Computed lattice parameter a and band gap for crystals of space group I4/m that contain oxygen

For 7 crystals of space group I4/m that contain oxygen, I ran PW91 calculations in SIESTA 5.4.2 and collected the lattice parameter a and band gap in the table below.

<table>
<tr><th>crystal</th><th>a (Å)</th><th>band gap (eV)</th></tr>
<tr><td>Sr2HfNbO6</td><td>5.76</td><td>0.00</td></tr>
<tr><td>Ti4O5</td><td>6.63</td><td>0.00</td></tr>
<tr><td>Sr2ScVO6</td><td>5.59</td><td>1.36</td></tr>
<tr><td>Sr2HfPbO6</td><td>5.87</td><td>1.78</td></tr>
<tr><td>Sr2HfTiO6</td><td>5.68</td><td>2.64</td></tr>
<tr><td>Sr2HfSnO6</td><td>5.79</td><td>3.61</td></tr>
<tr><td>Sr2ZrHfO6</td><td>5.81</td><td>3.74</td></tr>
</table>

Sr2HfNbO6 and Sr2HfSnO6 have nearly the same lattice parameter a (5.76 Å and 5.79 Å), but clearly different band gaps: 0.00 eV and 3.61 eV. In this table the lattice parameter a and the band gap show no clear relation.